The 6 films that contain iron below are listed with their work function, density of states near the Fermi level and net spin moment per atom, computed by r2SCAN in the unnamed plane-wave code. The atomic positions and cell shapes come from an earlier relaxation with PBE.

| crystal | crystal structure | film | work function (eV) | DOS within 0.2 eV of the Fermi level (states/eV per atom) | net moment per atom (μB) |
|---|---|---|---|---|---|
| Fe2TeO6(001) | P4_2/mnm | 17.9 Å | 5.5 | 0.3 | 1.0 |
| FeCoPd2(110) | Pmmm | 4.4 Å | 4.7 | 0.5 | 1.5 |
| Fe3C(100) | – | 8 Å, Fe at the surface | 4.0 | 0.6 | 1.9 |
| Fe3Co(010) | – | 8 Å, Co at the surface | 4.9 | 0.7 | 2.5 |
| Fe3CoNi(0001) | – | 8 Å, Ni at the surface | 4.4 | 0.7 | 2.3 |
| FeCo5Ru(100) | – | 8 Å, Ru at the surface | 4.5 | 0.8 | 2.0 |

A larger net spin moment per atom mostly goes with a higher density of states near the Fermi level in these crystals. An exception is Fe3Co(010): its net spin moment per atom is larger than that of FeCo5Ru(100) (2.5 μB against 2.0 μB), yet its density of states near the Fermi level is lower (0.7 states/eV per atom against 0.8 states/eV per atom). Extremes of density of states near the Fermi level: maximum 0.8 states/eV per atom (FeCo5Ru(100)), minimum 0.3 states/eV per atom (Fe2TeO6(001)).